The calculations used rVV10 as implemented in VASP 6.6.1. They were carried out for 9 crystals that contain rhenium. The table gives the resulting formation energy and density of states near the Fermi level. Unlike the other columns, the mean atomic mass is fixed by the formula. These calculations do not show whether every crystal here can be made. Some of them exist only on paper.

| crystal | structure | formation energy (eV/atom) | mean atomic mass (u) | DOS within 0.2 eV of the Fermi level (states/eV per atom) |
|---|---|---|---|---|
| TaReMoP3 | Amm2 | -0.4636 | 92.67 | 0.4 |
| ReSnSe2S2 | Cm | -0.2757 | 87.83 | 0.5 |
| ReSnSe2S2 | P-3m1 | -0.1916 | 87.83 | 0.6 |
| TaReTeSe3 | P3m1 | -0.3191 | 121.95 | 0.8 |
| ReW2 | Fmmm | 0.0834 | 184.63 | 0.8 |
| Re2TeSe2S | P3m1 | -0.0234 | 115.00 | 0.8 |
| RePBr | P-6m2 | 0.2657 | 99.03 | 0.9 |
| ReSbBr | P-6m2 | 0.4750 | 129.29 | 1.0 |
| ReAsBr | P-6m2 | 0.3414 | 113.68 | 1.0 |

Where the density of states near the Fermi level is higher, the formation energy is mostly higher too. TaReTeSe3 and ReSnSe2S2 (P-3m1) go against this tendency. TaReTeSe3 has the higher density of states near the Fermi level, 0.8 states/eV per atom against 0.6 states/eV per atom. Yet its formation energy is lower, -0.3191 eV/atom against -0.1916 eV/atom. The series RePBr 0.2657 eV/atom, ReAsBr 0.3414 eV/atom, ReSbBr 0.4750 eV/atom differs in one element only. That element moves down its group, and the formation energy grows with each step. ReSbBr has the highest formation energy of the table, 0.4750 eV/atom. TaReMoP3 has the lowest, -0.4636 eV/atom. The mean formation energy is 0.3607 eV/atom for the 3 crystals that contain bromine. For the rest it is -0.1983 eV/atom.